### A table of density and volume per atom for crystals of space group P4/mmm that contain tellurium

Take 16 crystals of space group P4/mmm that contain tellurium. Their density and volume per atom were worked out with MACE-MPA-0 in MACE, and that is what the table shows.

| crystal | density (g/cm³) | volume per atom (Å³) |
|---|---|---|
| CuGe3TeSe3 | 6.028 | 22.242 |
| Ge3SnTeSe3 | 5.801 | 25.089 |
| Sc8Te3SO8 | 4.746 | 15.788 |
| TeSe3 | 5.914 | 25.587 |
| MoTe2O9 | 4.867 | 14.079 |
| GeSnTeS | 5.528 | 26.361 |
| GeSnTe2 | 6.197 | 29.912 |
| ZnCuTe2 | 7.184 | 22.196 |
| In8Te3SO8 | 6.940 | 17.483 |
| La8Te3SO8 | 6.370 | 21.560 |
| Y8Te3SO8 | 5.557 | 18.738 |
| Ge3PbTeSe3 | 6.299 | 26.021 |
| CdPb3Te4 | 7.629 | 33.858 |
| Bi4TeSO4 | 9.118 | 19.297 |
| Na2LiTlTe3 | 4.341 | 34.981 |
| MgSnTeS | 4.826 | 26.035 |

Of all the crystals here, the volume per atom is largest for Na2LiTlTe3 (34.981 Å³) and smallest for MoTe2O9 (14.079 Å³). Sorting by density leaves the volumes per atom scattered, so for this set there is no clear link between them. Dividing the mean atomic mass in u by the volume per atom in Å³ and multiplying by 1.6605 gives the density in g/cm³, since density is simply mass over volume per atom. Of the crystals here, 6 contain oxygen. Their mean volume per atom is 17.824 Å³, against 27.228 Å³ for the others. MoTe2O9 and MgSnTeS have nearly the same density, 4.867 g/cm³ and 4.826 g/cm³, yet their volumes per atom are clearly apart, at 14.079 Å³ and 26.035 Å³.